### Results for crystals of space group P4/mmm: elastic constant C44 and elastic constant C13

For 11 crystals of space group P4/mmm, the elastic constant C44 and elastic constant C13 were calculated with SevenNet at the SevenNet-l3i5 level. The results are given in the table. Unlike the other quantities, the mean atomic mass follows from the composition alone and was not obtained from the calculations.

\begin{tabular}{lrrr}
\hline
crystal & C44 (GPa) & C13 (GPa) & mean atomic mass (u) \\
\hline
WMoO6 & 57.14 & 33 & 47.0 \\
Sr2NbSbO6 & 35.20 & 55 & 48.6 \\
Ni3PtSi8 & 21.88 & 155 & 49.7 \\
ScAlAs2 & 22.73 & 60 & 55.4 \\
NbAl5CuW & 51.88 & 82 & 59.4 \\
Ba2TaRuO6 & 73.34 & 107 & 65.3 \\
Ba2TaSnO6 & 69.17 & 38 & 67.0 \\
NbGaPb2O6 & 69.81 & 101 & 67.3 \\
Mg2ZnCdSe4 & 30.99 & 46 & 67.8 \\
NbRuPb2O6 & 48.50 & 104 & 70.4 \\
TaNb4Mo5 & 41.35 & 190 & 103.2 \\
\hline
\end{tabular}

The mean atomic mass and the elastic constant C44 appear to be unrelated within this set. Although NbGaPb2O6 and Mg2ZnCdSe4 have almost equal mean atomic masses (67.3 u and 67.8 u), a clear difference in the elastic constant C44 is found, with 69.81 GPa against 30.99 GPa.